MACE was used with MACE-MPA-0 to calculate the elastic constant C11, longitudinal speed of sound and transverse speed of sound of 10 crystals that contain silicon. The table gives the results.

```
crystal            C11 (GPa)  longitudinal speed of sound (km/s)  transverse speed of sound (km/s)
NbSiCN (P4/mmm)        402.4                               7.780                               3.7
HfSiO4 (I4_1/amd)      391.1                               7.264                               3.9
Si5SnC6 (P3m1)         389.4                               9.680                               5.8
Co3RhSi4 (R3)          386.2                               7.468                               4.1
Ru7Si4 (P-6m2)         358.4                               6.031                               2.4
Ru4Si3Pb (R3)          292.2                               5.085                               2.8
SrZrRu2Si2 (P4mm)      179.0                               5.101                               2.8
Hf4WSi5 (R-3m)         170.0                               4.354                               2.2
Ni2Si5 (P4/mmm)        164.4                               6.664                               3.5
Si3Ge (P3m1)           149.7                               6.934                               4.0
```

The transverse speed of sound tends to follow the longitudinal speed of sound. It is mostly higher where the longitudinal speed of sound is higher. Check NbSiCN and Si3Ge for yourself. NbSiCN has the higher longitudinal speed of sound (7.780 km/s, against 6.934 km/s for Si3Ge), yet its transverse speed of sound (3.7 km/s) is lower than that of Si3Ge (4.0 km/s). The transverse speed of sound ranges from 2.2 km/s for Hf4WSi5 to 5.8 km/s for Si5SnC6. The mean transverse speed of sound is 2.7 km/s for the 3 crystals that contain ruthenium. It is 3.9 km/s for the remaining ones.